I ran PBE calculations in VASP 6.6.1 on 7 crystals of three elements to get their minimum direct gap, effective electron mass and mean nearest-neighbour distance. The table gives the results.

```
crystal  structure  minimum direct gap (eV)  electron mass (mₑ)  mean nearest-neighbour distance (Å)
SrZn2N2      P-3m1                      0.4                0.07                                2.257
MgCd2O3       Imm2                      0.5                0.15                                2.071
LiGaS2        P3m1                      0.6                0.20                                2.300
Ga4SnO8       C2/m                      1.9                0.24                                1.913
ScCuSe2      I-42d                      1.3                1.23                                2.495
ZrTiO4    I4_1/amd                      3.4                1.24                                1.864
CsP4F13        I-4                      4.8                5.28                                1.756
```

- As a rule, a larger mean nearest-neighbour distance goes with a smaller minimum direct gap in this table.
- ScCuSe2 does not fit this: its mean nearest-neighbour distance is larger than that of SrZn2N2 (2.495 Å against 2.257 Å), yet its minimum direct gap is larger (1.3 eV against 0.4 eV).
- Of all entries, ScCuSe2 comes out with the largest mean nearest-neighbour distance (2.495 Å), while CsP4F13 has the smallest (1.756 Å).